This table lists ionisation energy and electron affinity for 6 films with (111) faces. All values were calculated with PBE+rVV10L in VASP. Geometries were taken from a PBEsol relaxation done beforehand.

```
crystal        crystal structure                     film  ionisation energy (eV)  electron affinity (eV)
Na2Li8O5(111)                  –  13 Å, Na at the surface                     1.8                    1.71
Li2O(111)                      –  13 Å, Li at the surface                     4.0                    1.10
Cu2O(111)                  Pn-3m                    9.8 Å                     4.9                    4.32
Li8Ag2O5(111)                  –  13 Å, Ag at the surface                     4.7                    4.57
Ge(111)                  diamond         16.4 Å, H-capped                     4.4                    4.11
Li8Cu2O5(111)                  –  13 Å, Cu at the surface                     3.9                    3.83
```

Crystals with a larger electron affinity mostly have a higher ionisation energy as well. Na2Li8O5(111) and Li2O(111) are one exception to this. The electron affinity of Na2Li8O5(111) is larger (1.71 eV against 1.10 eV). Its ionisation energy is lower (1.8 eV against 4.0 eV).